The following table gathers calculated values of the effective hole mass, volume per atom and effective electron mass for 12 crystals of space group I4/mmm. All of them come from PBEsol calculations carried out in VASP 6.6.1.

```
crystal        hole mass (mₑ)  volume per atom (Å³)  electron mass (mₑ)
Ba3Bi2O6                 0.19                19.189               0.591
Na5Li3F8                 2.32                10.951               0.617
Lu3InN4                  0.29                13.048               0.214
Rb3Ca2Cl7                2.11                31.483               0.430
Cs2InAgBr2Cl4            0.52                29.498               0.230
Cs2Pb2BrCl5              0.17                36.236               0.225
Sr4Ti3O10                1.43                12.496               0.596
K2Na2H3Cl                1.09                21.845               0.559
SrS2                     0.80                25.352               0.475
Li2CN2                   1.11                11.649               0.741
Sr2ZnP2                  0.40                28.693               0.420
Mg4PbS5                  0.10                19.463               0.474
```

Of the crystals in the table, Cs2Pb2BrCl5 has the largest volume per atom, at 36.236 Å³, and Na5Li3F8 the smallest, at 10.951 Å³. On the whole, the volume per atom is smaller in crystals whose effective electron mass is larger, although not in every case. The tendency breaks down for Rb3Ca2Cl7 and Lu3InN4: Rb3Ca2Cl7 has the larger effective electron mass of the two (0.430 mₑ against 0.214 mₑ), yet its volume per atom (31.483 Å³) is larger than that of Lu3InN4 (13.048 Å³). Averaged over the 4 crystals that contain chlorine, the volume per atom is 29.765 Å³, compared with 17.605 Å³ for the remaining ones.